Table of distance to the site's neighbours, change in volume per atom and substitution energy for point defects in crystals that contain tantalum

Calculated distance to the site's neighbours, change in volume per atom and substitution energy of 19 point defects in crystals that contain tantalum. Method PET-MAD-S 1.6, program UPET 0.3.1.

| crystal | crystal structure | defect | mean distance to neighbours (Å) | change in volume (%) | substitution energy (eV) |
|---|---|---|---|---|---|
| HfTa3C4 | Pm-3m | N-doped, cell of 32 atoms | 2.302 | -0.081 | -1.28 |
| TaVC2 | R-3m | Ti-doped, cell of 28 atoms | 2.168 | -0.795 | -0.80 |
| Ta2Nb3N5 | P-6m2 | Hf-doped, cell of 40 atoms | 2.255 | 0.566 | -0.74 |
| ZrTaC2 | R-3m | Ti-doped, cell of 28 atoms | 2.238 | -0.562 | -0.66 |
| TaMoCN | R3m | B-doped, cell of 28 atoms | 2.256 | 0.315 | -0.55 |
| Ta3N5 | Cmcm | Zr-doped, cell of 48 atoms | 2.165 | 0.677 | -0.47 |
| TiTa3C3 | R3m | Zr-doped, cell of 28 atoms | 2.299 | 1.209 | -0.24 |
| Ta3Pb | Pm-3n | Nb-doped, cell of 32 atoms | 3.110 | 0.017 | -0.23 |
| TaW2 | P-3m1 | Nb-doped, cell of 27 atoms | 2.787 | 0.049 | 0.08 |
| HfTa2AlC2 | P-6m2 | Ga-doped, cell of 36 atoms | 3.006 | -0.119 | 0.09 |
| TaSi2 | P6_222 | As-doped, cell of 27 atoms | 2.863 | 0.713 | 0.38 |
| TiTaC | Imma | Sc-doped, cell of 24 atoms | 2.261 | 1.329 | 0.54 |
| TaC | rock salt | S-doped, cell of 54 atoms | 2.479 | 1.911 | 0.82 |
| TaAl3 | I4/mmm | As-doped, cell of 36 atoms | 2.831 | 0.112 | 0.89 |
| Ti3TaSi4 | Pmmm | Sb-doped, cell of 32 atoms | 2.956 | 3.161 | 0.92 |
| TaNbGa6 | P4/mmm | Cd-doped, cell of 32 atoms | 2.856 | 1.373 | 1.13 |
| HfTaN2 | P-6m2 | Se-doped, cell of 36 atoms | 2.450 | 4.359 | 5.42 |
| Zr2TaNbN4 | Pmm2 | Pb-doped, cell of 32 atoms | 2.429 | 3.236 | 6.16 |
| TaWMoN3 | P3m1 | Bi-doped, cell of 24 atoms | 2.468 | 4.417 | 6.21 |

Bi-doped TaWMoN3 tops the table in substitution energy with 6.21 eV, and N-doped HfTa3C4 comes last with -1.28 eV. Crystals with a higher substitution energy mostly have a larger change in volume per atom. Against the trend, Ga-doped HfTa2AlC2 has a higher substitution energy than Hf-doped Ta2Nb3N5, 0.09 eV against -0.74 eV, while its change in volume per atom of -0.119 % is smaller than the 0.566 % of Hf-doped Ta2Nb3N5.

The energies given are for neutral defects, where atoms are exchanged with the pure elements.